Below are 20 crystals that contain antimony with their Debye temperature and Young's modulus. All values are calculated, with PBEsol in VASP.

| crystal | structure | elastic Debye temperature (K) | Young's modulus (GPa) |
|---|---|---|---|
| Zr4CoIr3Sb4 | P-43m | 335 | 198.36 |
| Sc2SbP | P4/mmm | 379 | 119.79 |
| Sr2CaSbN | P4/mmm | 345 | 103.06 |
| BaTaSbO6 | P312 | 332 | 102.57 |
| Al4SbAsP2 | Pmm2 | 400 | 99.10 |
| Ga2BSb3 | P3m1 | 290 | 94.01 |
| Al2GaSb2N | Cm | 322 | 92.67 |
| Ga4Sb2AsP | P-42m | 301 | 92.57 |
| Sc4BiSb3 | Pm-3m | 270 | 91.06 |
| In2BSbAs2 | Imm2 | 284 | 90.87 |
| Ca4Sb2O | I4/mmm | 334 | 86.12 |
| La2BiSb | P4/mmm | 205 | 75.41 |
| Ga2InSb3 | Imm2 | 229 | 66.82 |
| Al2In2Sb3As | Pmm2 | 242 | 65.75 |
| AlGaIn2Sb3As | Amm2 | 233 | 64.86 |
| AlGa2In2Sb5 | I-4m2 | 229 | 64.65 |
| In4Sb2AsP | R3m | 215 | 58.15 |
| AlIn3Sb4 | P-4m2 | 209 | 56.46 |
| Bi3Sb | Pm | 139 | 44.22 |
| CsHgSb | P6_3/mmc | 137 | 32.17 |

Where the Debye temperature is higher, the Young's modulus tends to be higher too. The tendency does not hold for Ca4Sb2O and Ga2BSb3. The Debye temperature of Ca4Sb2O is higher (334 K against 290 K), but its Young's modulus (86.12 GPa) is lower than that of Ga2BSb3 (94.01 GPa).

Of the crystals listed, Zr4CoIr3Sb4 has the highest Young's modulus (198.36 GPa) and CsHgSb the lowest Young's modulus (32.17 GPa). A similar Debye temperature does not mean a similar Young's modulus here: Zr4CoIr3Sb4 (335 K) and BaTaSbO6 (332 K) have a Young's modulus of 198.36 GPa and 102.57 GPa.

I cannot tell from these calculations whether every crystal listed here can be made. Some are known only on paper.